Listed below are 14 films with (10-10) faces that contain aluminium with their surface energy, density of states near the Fermi level and work function, as obtained from r2SCAN calculations in VASP 6.6.1.

| crystal | crystal structure | film | surface energy (J/m²) | DOS within 0.2 eV of the Fermi level (states/eV per atom) | work function (eV) |
|---|---|---|---|---|---|
| AlP(10-10) | NiAs type | 9.3 Å | 1.18 | 0.18 | 5.88 |
| MgAl2AgAu2(10-10) | P-3m1 | 11.6 Å | 1.20 | 0.28 | 4.73 |
| Zn2Al7(10-10) | P-31m | 4.2 Å | 1.02 | 0.40 | 4.38 |
| HfAl2(10-10) | P6_3/mmc | 9.0 Å | 1.85 | 0.42 | 3.88 |
| AlInAs2(10-10) | P-3m1 | 10.0 Å | 0.64 | 0.43 | 5.28 |
| Al5Mo(10-10) | P6_322 | 8.5 Å | 2.09 | 0.47 | 4.13 |
| Ta2AlC(10-10) | P6_3/mmc | 8.0 Å | 3.08 | 0.49 | 4.28 |
| Hf2AlN(10-10) | P6_3/mmc | 13.7 Å | 2.58 | 0.53 | 3.92 |
| ZrAl2(10-10) | P6_3/mmc | 9.1 Å | 1.80 | 0.53 | 3.78 |
| ZrAlNi(10-10) | P-62m | 11.8 Å | 2.28 | 0.62 | 3.69 |
| ThAlRh(10-10) | P-62m | 12.3 Å | 1.54 | 0.64 | 2.81 |
| HfAlNi(10-10) | P-62m | 5.9 Å | 2.45 | 0.76 | 3.96 |
| Sc2Al(10-10) | P6_3/mmc | 12.6 Å | 1.51 | 0.84 | 3.69 |
| Ti3Al2Mo(10-10) | P-3m1 | 3.9 Å | 2.37 | 1.21 | 4.03 |

Crystals with a larger work function tend to have a lower density of states near the Fermi level. An exception to this tendency is Ti3Al2Mo(10-10): its work function is larger than that of ZrAl2(10-10) (4.03 eV against 3.78 eV), yet its density of states near the Fermi level is higher (1.21 states/eV per atom against 0.53 states/eV per atom). The work function of HfAlNi(10-10) is 3.96 eV and that of Ti3Al2Mo(10-10) is 4.03 eV, so the two are close in this respect. Their density of states near the Fermi level, however, is 0.76 states/eV per atom and 1.21 states/eV per atom respectively.